**Calculated minimum direct gap and formation energy of crystals that contain phosphorus**

The table lists minimum direct gap and formation energy for 9 crystals that contain phosphorus, calculated with HSE06 in the unnamed code.

```
crystal            minimum direct gap (eV)  formation energy (eV/atom)
GaIn2AsP2 (Cm)                       1.198                      -0.377
Ga4InP5 (R3m)                        2.011                      -0.460
Al6SbAsP4 (C222)                     1.807                      -0.605
In6SbAsP4 (C222)                     0.774                      -0.295
In4AsP3 (R3m)                        1.007                      -0.338
In2BAsP2 (Cm)                        0.909                      -0.103
Ba3ZnP2O (P4/mmm)                    1.240                      -1.333
ZnSiP2 (I-42d)                       2.003                      -0.390
Ga6SbAsP4 (C222)                     1.523                      -0.426
```

The data show a tendency for minimum direct gap to decrease as formation energy increases: entries with a higher formation energy mostly have a smaller minimum direct gap. ZnSiP2 and Ba3ZnP2O do not follow this tendency. ZnSiP2 has the higher formation energy (-0.390 eV/atom against -1.333 eV/atom), but its minimum direct gap is larger (2.003 eV against 1.240 eV). Along the series Al6SbAsP4 -0.605 eV/atom, Ga6SbAsP4 -0.426 eV/atom, In6SbAsP4 -0.295 eV/atom, where one element moves down its group, the formation energy rises at each step.